The table below lists the density of states near the Fermi level and defect formation energy of 15 oxygen interstitials, calculated with PBEsol in CP2K.

| crystal | crystal structure | defect | DOS within 0.4 eV of the Fermi level (states/eV per atom) | defect formation energy (eV) |
|---|---|---|---|---|
| RuO2 | P4_2/mnm | O interstitial, cell of 25 atoms | 0.62 | 2.8 |
| HfSi | Pnma | O interstitial, cell of 33 atoms | 0.32 | −1.9 |
| Ti5Ge3 | P6_3/mcm | O interstitial, cell of 33 atoms | 0.67 | −5.7 |
| TaB | rock salt | O interstitial, cell of 33 atoms | 0.21 | 1.3 |
| Rh | fcc | O interstitial, cell of 28 atoms | 1.28 | 2.2 |
| Hf2TiNbN4 | Pmmm | O interstitial, cell of 33 atoms | 0.35 | 0.2 |
| Ba2TiNbO6 | P4/mmm | O interstitial, cell of 31 atoms | 0.12 | −0.2 |
| TaNb2N3 | P-6m2 | O interstitial, +1.5% biaxial strain in the (0001) plane, cell of 25 atoms | 0.07 | 0.4 |
| CaAl2 | cubic Laves | O interstitial, cell of 25 atoms | 0.47 | −3.7 |
| YB2 | P6/mmm | O interstitial, cell of 25 atoms | 0.29 | −2.1 |
| TiTaNbC3 | Pm | O interstitial, cell of 25 atoms | 0.30 | 2.2 |
| Hf3P2 | Pnma | O interstitial, cell of 41 atoms | 0.43 | −4.5 |
| Co2NiSi6 | P-3m1 | O interstitial, cell of 37 atoms | 0.24 | −0.4 |
| WSiGe | P4/nmm | O interstitial, cell of 25 atoms | 0.33 | 4.6 |
| Hf2SiGeTe2 | P-4m2 | O interstitial, cell of 25 atoms | 0.19 | −2.3 |

A trend linking the defect formation energy to the density of states near the Fermi level cannot be discerned among these values. Of the crystals listed, the O interstitial in Rh has the highest density of states near the Fermi level, at 1.28 states/eV per atom, and the O interstitial in TaNb2N3 has the lowest, at 0.07 states/eV per atom.

For the neutral defects listed, energies refer to exchange of atoms with the pure elements.